# Computed volume per atom and net spin moment per atom across crystals that contain lithium

Calculated with PBEsol in VASP 6.6.1, the volume per atom and net spin moment per atom of 7 crystals that contain lithium are collected in the table below. The mean atomic mass column is derived from each formula rather than computed. Not all of these crystals are necessarily makeable, and calculations like these cannot tell. Some exist only on paper.

```
crystal            mean atomic mass (u)  volume per atom (Å³)  net moment per atom (μB)
NaLiMn3Te4 (Cm)                    78.3                  27.7                     1.623
LiMnCl3 (R-3)                      33.6                  19.8                     1.000
SrLiFeO3 (P2/m)                    33.1                  12.7                     0.500
LiVF3 (R3c)                        23.0                  10.7                     0.600
Li3Co2AgO6 (C2/m)                  28.5                   9.2                     0.027
Li2MnO2F (Cc)                      20.0                   8.7                     0.667
Li3VCo2O6 (C2/m)                   23.8                   8.2                     0.167
```

The volume per atom ranges from 8.2 Å³ for Li3VCo2O6 to 27.7 Å³ for NaLiMn3Te4. Where the mean atomic mass is higher, the volume per atom is usually larger too. The tendency fails for Li3Co2AgO6 and LiVF3. Although Li3Co2AgO6 has the higher mean atomic mass, 28.5 u against 23.0 u, its volume per atom of 9.2 Å³ is smaller than the 10.7 Å³ of LiVF3. Split by whether they contain oxygen, the crystals differ in mean volume per atom: 9.7 Å³ for those 4, 19.4 Å³ for the others.